Table of density, volume per atom, formation energy and minimum direct gap for crystals of three elements

For 12 crystals of three elements, the table gives density, volume per atom, formation energy and minimum direct gap as calculated with r2SCAN in VASP 6.6.1.

\begin{tabular}{lrrrrr}
\hline
crystal & structure & density (g/cm³) & volume per atom (Å³) & formation energy (eV/atom) & minimum direct gap (eV) \\
\hline
YScO3 & R32 & 4.599 & 13.13 & -3.8475 & 4.99 \\
Ca2HfO4 & Pbam & 5.838 & 13.11 & -3.5965 & 4.40 \\
LuBO3 & R-3c & 6.847 & 11.34 & -3.3529 & 6.08 \\
SnSiO4 & Fmmm & 2.557 & 22.81 & -2.1476 & 3.08 \\
Mg2Cd3O5 & Imm2 & 5.394 & 14.34 & -1.8468 & 0.97 \\
Cs3BiBr6 & Fm-3m & 3.756 & 48.06 & -1.6598 & 3.85 \\
K3PCl6 & Fm-3m & 2.003 & 29.93 & -1.5070 & 3.24 \\
Al2InN3 & P3m1 & 4.838 & 12.06 & -1.0359 & 1.59 \\
GaSnBr5 & Immm & 4.179 & 33.37 & -0.8190 & 1.42 \\
Cd5HgS6 & Cm & 5.168 & 25.57 & -0.6940 & 1.19 \\
Al2BP3 & Imm2 & 2.525 & 17.29 & -0.4889 & 1.49 \\
GaInN2 & P-6m2 & 6.698 & 13.17 & -0.0744 & 0.58 \\
\hline
\end{tabular}

The formation energy mostly falls as the minimum direct gap rises: a larger minimum direct gap tends to mean a lower formation energy. Al2InN3 and Mg2Cd3O5 run against this: Al2InN3 has the larger minimum direct gap (1.59 eV against 0.97 eV), yet its formation energy is higher (-1.0359 eV/atom against -1.8468 eV/atom). Averaged over the 5 crystals that contain oxygen, the minimum direct gap is 3.90 eV, against 1.91 eV for the others. At 6.08 eV, the minimum direct gap of LuBO3 is the largest in the table. At 0.58 eV, that of GaInN2 is the smallest.